### Table of distance to the site's neighbours and density of states near the Fermi level for point defects in crystals that contain niobium

This entry collects distance to the site's neighbours and density of states near the Fermi level of 17 point defects in crystals that contain niobium, each obtained with r2SCAN in VASP.

<table>
<tr><th>crystal</th><th>crystal structure</th><th>defect</th><th>mean distance to neighbours (Å)</th><th>DOS within 0.4 eV of the Fermi level (states/eV per atom)</th></tr>
<tr><td>Nb3Au2</td><td>I4/mmm</td><td>V-doped, cell of 25 atoms</td><td>3.001</td><td>0.64</td></tr>
<tr><td>NbMoC2</td><td>P-3m1</td><td>11.1% Ta</td><td>2.263</td><td>0.58</td></tr>
<tr><td>NbWS4</td><td>–</td><td>12.5% P, sheet</td><td>2.426</td><td>0.47</td></tr>
<tr><td>Nb2Mo2CN3</td><td>P3m1</td><td>12.5% V</td><td>2.203</td><td>0.42</td></tr>
<tr><td>Nb2Cr2CN</td><td>P4mm</td><td>W-doped, cell of 24 atoms</td><td>2.179</td><td>0.41</td></tr>
<tr><td>Nb3Al2Mo3C4</td><td>P-3m1</td><td>11.1% Ti</td><td>2.166</td><td>0.40</td></tr>
<tr><td>NbSiC2</td><td>P3m1</td><td>16.7% N</td><td>2.042</td><td>0.39</td></tr>
<tr><td>NbAlRu2</td><td>Heusler</td><td>Pb-doped, cell of 32 atoms</td><td>2.750</td><td>0.36</td></tr>
<tr><td>NbC</td><td>rock salt</td><td>Ta-doped, cell of 32 atoms</td><td>2.226</td><td>0.35</td></tr>
<tr><td>HfNbCN</td><td>R3m</td><td>S-doped, cell of 28 atoms</td><td>2.473</td><td>0.31</td></tr>
<tr><td>NbH2</td><td>fluorite</td><td>F-doped, cell of 24 atoms</td><td>2.221</td><td>0.30</td></tr>
<tr><td>ZrNbC2</td><td>R-3m</td><td>W-doped, cell of 28 atoms</td><td>2.224</td><td>0.29</td></tr>
<tr><td>Nb3VN4</td><td>P-6m2</td><td>6.25% C</td><td>2.187</td><td>0.29</td></tr>
<tr><td>Nb3B2</td><td>P4/mbm</td><td>P-doped, cell of 30 atoms</td><td>2.052</td><td>0.28</td></tr>
<tr><td>NbN</td><td>NiAs type</td><td>Cd-doped, cell of 36 atoms</td><td>2.333</td><td>0.26</td></tr>
<tr><td>TaNbN2</td><td>P3m1</td><td>16.7% Mo</td><td>2.180</td><td>0.23</td></tr>
<tr><td>Ta3Nb5N8</td><td>P3m1</td><td>12.5% O</td><td>2.308</td><td>0.19</td></tr>
</table>

In this set, distances to the site's neighbours and densities of states near the Fermi level vary without any clear connection. The density of states near the Fermi level of V-doped Nb3Au2, 0.64 states/eV per atom, is the highest density of states near the Fermi level listed, while that of Ta3Nb5N8 with 12.5% O, 0.19 states/eV per atom, is the lowest density of states near the Fermi level.